The table below lists the calculated density and mean nearest-neighbour distance of 17 crystals that contain ruthenium, obtained with PET-OMAD-S in UPET 0.3.1.

| crystal | density (g/cm³) | mean nearest-neighbour distance (Å) |
|---|---|---|
| IrRu (C2/m) | 17.83 | 2.653 |
| IrRu (R-3m) | 17.78 | 2.685 |
| RuRe (R-3m) | 17.02 | 2.703 |
| Ta2AgRu (I4/mmm) | 14.82 | 2.815 |
| Ru2W (cubic Laves) | 14.72 | 2.630 |
| CuRu (WC type) | 10.82 | 2.603 |
| CuRu (Cmmm) | 10.71 | 2.536 |
| Ru2P (antifluorite) | 9.40 | 2.373 |
| In3Ru (P4_2/mnm) | 8.40 | 2.656 |
| TiRuW2O8 (Pm) | 8.28 | 1.929 |
| Zr2Ru3MoSi3 (Amm2) | 8.23 | 2.511 |
| Al2RhRu (P4/mmm) | 8.17 | 2.563 |
| RuSbS (P2_1/c) | 7.81 | 2.399 |
| Ti2CuRu (P4mm) | 7.70 | 2.563 |
| NbNiRuSi2 (I-4m2) | 7.51 | 2.400 |
| Ga3Ru (P4_2/mnm) | 7.43 | 2.441 |
| RuGeSe4 (Cmmm) | 6.27 | 2.467 |

As a rule, though not without exceptions, a higher density goes together with a larger mean nearest-neighbour distance in this table. Compare Ru2P with Ti2CuRu. With 9.40 g/cm³ against 7.70 g/cm³, Ru2P has the higher density, and still its mean nearest-neighbour distance is smaller: 2.373 Å against 2.563 Å. Of all entries, Ta2AgRu shows the largest mean nearest-neighbour distance (2.815 Å), while TiRuW2O8 shows the smallest (1.929 Å).